Lattice parameter a, elastic constant C11, elastic constant C12 and shear modulus were calculated for 6 crystals of space group P-3m1 that contain hydrogen with rev-vdW-DF2 in Quantum ESPRESSO 7.5 and are collected below.

```
crystal   a (Å)  C11 (GPa)  C12 (GPa)  shear modulus (GPa)
GeH      4.0429       95.2         23                   17
HC       2.5337      542.4         43                   66
MgH2O2   3.1693      160.1         45                   40
SiH      3.8885      113.5         29                   19
CdH2O2   3.5524      107.9         53                   23
Cd3H4O5  3.4887      106.7         57                   18
```

Range of lattice parameter a: from 2.5337 Å for HC to 4.0429 Å for GeH. Where the lattice parameter a is larger, the shear modulus is mostly lower. Exception: SiH has the larger lattice parameter a (3.8885 Å vs 3.4887 Å for Cd3H4O5), but its shear modulus is higher (19 GPa vs 18 GPa).